For 14 crystals that contain aluminium, VASP calculations at the rev-vdW-DF2 level give the formation energy and density shown below.

```
crystal      structure  formation energy (eV/atom)  density (g/cm³)
AlBiO3            P4mm                       -2.31              7.9
Y2AlAuSe5         P3m1                       -1.11              6.0
AlGa3Sb2N2          Cm                       -0.09              5.6
AlGaBSb3            Cm                        0.27              5.3
Al2Ga3Sb2N3        R3m                       -0.23              5.3
AlIn3Se4            P1                       -0.55              5.0
AlGaBAs3            Cm                       -0.04              4.5
AlB7As8           Pmm2                        0.51              3.8
TiAl3           I4/mmm                       -0.41              3.4
AlGaBP3             Cm                       -0.13              3.3
AlN              P-6m2                       -1.12              2.9
CrAlCl6             R3                       -1.50              2.8
AlB5PN5           P3m1                       -0.55              2.7
AlB7N8            Imm2                       -1.08              2.3
```

In this table, formation energy and density show no clear relation. Formation energy barely separates Y2AlAuSe5 from AlN (-1.11 eV/atom, -1.12 eV/atom). Density does: 6.0 g/cm³ against 2.9 g/cm³. Density ranges from 2.3 g/cm³ for AlB7N8 to 7.9 g/cm³ for AlBiO3.